This table holds calculated density, effective hole mass and minimum optical phonon frequency for 10 crystals of space group Cm, obtained with r2SCAN in the unnamed plane-wave code.

```
crystal      density (g/cm³)  hole mass (mₑ)  min. optical phonon at Γ (cm⁻¹)
GaInO3                   6.4             1.9                               38
Ti2SnPb3O9               8.3             0.7                              -34
Cd2PbTe2Se               6.0             0.6                               13
ZrTi2Pb3O9               7.8             0.6                               35
MgCu2SiSe3S              4.4             0.5                               65
AlGaInP3                 3.8             0.3                               86
Zn2CdTe2Se               5.6             0.2                               44
Si5Ge3                   3.5             0.2                               87
AlGaInAs3                4.9             0.2                               67
AlGaInSb3                5.1             0.1                               50
```

Of all entries, the minimum optical phonon frequency was highest for Si5Ge3 (87 cm⁻¹) and lowest for Ti2SnPb3O9 (-34 cm⁻¹). Crystals with a higher density mostly had a lower minimum optical phonon frequency. A counterexample was GaInO3 compared with Cd2PbTe2Se. Its density of 6.4 g/cm³ exceeded the 6.0 g/cm³ of Cd2PbTe2Se, but its minimum optical phonon frequency of 38 cm⁻¹ was higher than the 13 cm⁻¹ of Cd2PbTe2Se. Negative entries in the table of phonon frequencies denoted imaginary frequencies. Where they appeared, the structure was not stable in the form computed.